For 9 crystals that contain molybdenum, the mean nearest-neighbour distance, Fermi velocity and minimum optical phonon frequency were calculated with PBEsol using the unnamed code, and the results are collected in the table below.

```
crystal   structure  mean nearest-neighbour distance (Å)  mean Fermi velocity (×10⁵ m/s)  min. optical phonon at Γ (cm⁻¹)
MoB2         P6/mmm                                1.959                           6.501                           297.23
TiMoC2        P-6m2                                2.060                           5.739                           287.46
VMoN2         P-3m1                                2.079                           5.011                           233.21
WMoC            R3m                                2.108                           5.881                           146.04
CoMo           Pmma                                2.563                           3.904                            97.34
AlCu2Mo       F-43m                                2.582                           2.370                           170.65
AgMo         P4/mmm                                2.641                           5.934                           126.20
Nb2RuMo      P4/mmm                                2.738                           4.039                           123.43
TiNbAlMo      F-43m                                2.750                           2.220                           167.85
```

At the top of the range for mean nearest-neighbour distance is TiNbAlMo, with 2.750 Å. At the bottom is MoB2, with 1.959 Å. If the crystals are compared in pairs, the one with the larger mean nearest-neighbour distance usually has the lower minimum optical phonon frequency.

TiNbAlMo and CoMo go against this tendency. The mean nearest-neighbour distance is larger for TiNbAlMo (2.750 Å) than for CoMo (2.563 Å), whereas the minimum optical phonon frequency of TiNbAlMo, 167.85 cm⁻¹, is higher than that of CoMo, 97.34 cm⁻¹. The mean nearest-neighbour distance hardly distinguishes VMoN2 from WMoC, with 2.079 Å against 2.108 Å. The minimum optical phonon frequency, by contrast, is 233.21 cm⁻¹ for VMoN2 and 146.04 cm⁻¹ for WMoC.